The table below lists the density and volume per atom of 14 crystals that contain bromine, calculated with MACE-MPA-0 in MACE 0.3.16.

```
crystal        structure  density (g/cm³)  volume per atom (Å³)
Ca2Si2AsP2Br3         Cm            3.128                27.225
Rb2BrF            P4/mbm            3.449                32.476
In2Tl2IBr2Cl        P4mm            5.519                36.125
LaTeBr              Pnma            6.260                30.628
YAg3Br6            Fm-3m            4.371                33.887
CsCdI2Br          P4/mmm            4.610                41.710
Li4H3BrO3         P2_1/m            1.851                12.938
LaB2BrO4             P-1            4.351                14.524
Cs2Tl2Br3Cl3        Fmm2            4.295                39.461
InBr           CsCl type            4.809                33.618
Nb4PBr              P4mm            6.846                19.506
Ba3SrBr4O2            Cm            4.401                32.114
RbSe3Br              R3m            3.778                35.365
K2ReBr3Cl3           R3m            3.561                31.629
```

The volume per atom ranges from 12.938 Å³ for Li4H3BrO3 up to 41.710 Å³ for CsCdI2Br. In this table, density and volume per atom show no clear relation. The density of a crystal equals its mean atomic mass over its volume per atom. If these are in u and Å³, a factor of 1.6605 converts the ratio to g/cm³.